This entry collects the electron affinity and ionisation energy of 14 films with (11-20) faces. The values are results of r2SCAN calculations performed with the unnamed plane-wave code. These calculations start from structures that had been relaxed with PBE.

| crystal | crystal structure | film | electron affinity (eV) | ionisation energy (eV) |
|---|---|---|---|---|
| RbLuSO(11-20) | R3m | 7.4 Å | 1.52 | 4.4 |
| NaFeO2(11-20) | R-3m | 7.6 Å | 3.35 | 3.4 |
| Ge3Sn(11-20) | R3m | 8.5 Å, H-capped | 3.75 | 4.6 |
| Al4SiC2(11-20) | R-3m | 7.1 Å | 3.76 | 4.2 |
| ZnCdTeSe(11-20) | R3m | 6.6 Å | 3.80 | 5.7 |
| Ga3InSb4(11-20) | R3m | 11.2 Å | 4.04 | 4.7 |
| Si2GeC(11-20) | R3m | 3.4 Å | 4.25 | 5.0 |
| Ge3C(11-20) | P-6m2 | 9.1 Å | 4.42 | 4.5 |
| Ga3InP4(11-20) | P3m1 | 5.9 Å | 4.44 | 5.8 |
| GeSn4C3(11-20) | P3m1 | 9.4 Å | 4.49 | 4.6 |
| InCuO2(11-20) | R3m | 7.0 Å | 4.66 | 4.7 |
| AlInO3(11-20) | R3m | 6.6 Å | 4.71 | 6.8 |
| LiGaTe2(11-20) | R3m | 19.8 Å | 4.75 | 5.3 |
| GaInSe3(11-20) | R3c | 6.8 Å | 5.02 | 6.1 |

At the upper end of the range in electron affinity stands GaInSe3(11-20), with 5.02 eV. At the lower end stands RbLuSO(11-20), with 1.52 eV. In general, a larger electron affinity is accompanied by a higher ionisation energy, though the relation is not strict. The tendency does not hold for GeSn4C3(11-20) and ZnCdTeSe(11-20). With an electron affinity of 4.49 eV, GeSn4C3(11-20) lies above ZnCdTeSe(11-20) at 3.80 eV, yet the ionisation energy of GeSn4C3(11-20) is lower, with 4.6 eV against 5.7 eV. The 5 crystals that contain indium have a mean electron affinity of 4.57 eV, while the remaining crystals have a mean of 3.79 eV.